Calculated values of the minimum direct gap, volume per atom and phonon-limited hole mobility at 300 K are presented for 15 crystals that contain strontium. The calculations were carried out with VASP at the r2SCAN level. Mobilities combine HSE06 bands (VASP) with GGA electron–phonon couplings (Quantum ESPRESSO).

```
crystal	structure	minimum direct gap (eV)	volume per atom (Å³)	hole mobility at 300 K (cm²/(V s))
SrSbH	R3m	1.779	26.69	217
Sr2TeS	R-3m	2.684	32.40	37
SrCa2Te3	P-3m1	2.945	34.28	59
BaSrSn	half-Heusler	0.520	46.50	16
SrPH	R3m	2.033	20.95	67
Sr2AuSb	Heusler	1.051	30.70	398
SrPbTe2	R-3m	1.966	36.58	69
SrAsH	R3m	1.988	22.41	111
SrZn2P2	P-3m1	1.274	20.51	175
SrCaTe2	R-3m	2.951	35.13	55
SrMg2Sb2	P-3m1	2.092	30.43	138
SrZn2As2	P-3m1	0.715	22.44	267
SrCa2Sb2	P-3m1	2.198	36.67	40
SrMgTe2	R-3m	2.723	31.71	57
Sr2TeSe	R-3m	2.826	34.22	39
```

The highest phonon-limited hole mobility at 300 K in the table belongs to Sr2AuSb (398 cm²/(V s)), and the lowest to BaSrSn (16 cm²/(V s)). In broad terms, the phonon-limited hole mobility at 300 K tends to be lower where the volume per atom is larger. Sr2AuSb and SrPH run counter to this tendency. The volume per atom of Sr2AuSb (30.70 Å³) exceeds that of SrPH (20.95 Å³), whereas the phonon-limited hole mobility at 300 K of Sr2AuSb (398 cm²/(V s)) is higher than that of SrPH (67 cm²/(V s)).